Tellurium-doped crystals: change in volume per atom and substitution energy

Values of change in volume per atom and substitution energy were computed with PBE+D3(BJ) in VASP for 14 tellurium-doped crystals. They are listed below.

| crystal | crystal structure | defect | change in volume (%) | substitution energy (eV) |
|---|---|---|---|---|
| InAgI4 | P-3m1 | Te-doped, cell of 36 atoms | -0.582 | 0.424 |
| YIO | P4/nmm | Te-doped, cell of 24 atoms | -0.051 | 2.263 |
| Al2B2AsPN2 | P-6m2 | Te-doped, cell of 32 atoms | 0.587 | 2.881 |
| Al8Se7S | P3m1 | Te-doped, cell of 64 atoms | 0.815 | 0.948 |
| TaNbSe3S | P3m1 | Te-doped, cell of 36 atoms | 0.903 | 0.771 |
| Pt2SnSe6 | C2/m | Te-doped, cell of 27 atoms | 1.192 | 0.065 |
| NbMo3Se8 | Pmm2 | Te-doped, cell of 24 atoms | 1.347 | 0.608 |
| TaMoSe2S2 | P-6m2 | Te-doped, cell of 24 atoms | 1.372 | 0.652 |
| GaIn3Se4 | P3m1 | Te-doped, cell of 32 atoms | 1.429 | 0.575 |
| NbW2MoSe8 | Pmm2 | Te-doped, cell of 24 atoms | 1.447 | 0.676 |
| TaAsCl | P-6m2 | Te-doped, cell of 24 atoms | 1.537 | 0.838 |
| BiSbSe2I2 | Pmn2_1 | Te-doped, cell of 24 atoms | 1.541 | 0.357 |
| ZrSnS4 | P2/m | Te-doped, cell of 24 atoms | 2.498 | 1.017 |
| NbW3S8 | Pmm2 | Te-doped, cell of 24 atoms | 3.251 | 1.547 |

Comparing the substitution energy with the change in volume per atom for these crystals gives no clear relation. The mean change in volume per atom is 0.303 % for the 3 crystals that contain iodine and 1.489 % for all other crystals in the table. With 3.251 %, Te-doped NbW3S8 has the largest change in volume per atom in the table, while Te-doped InAgI4 has the smallest, -0.582 %.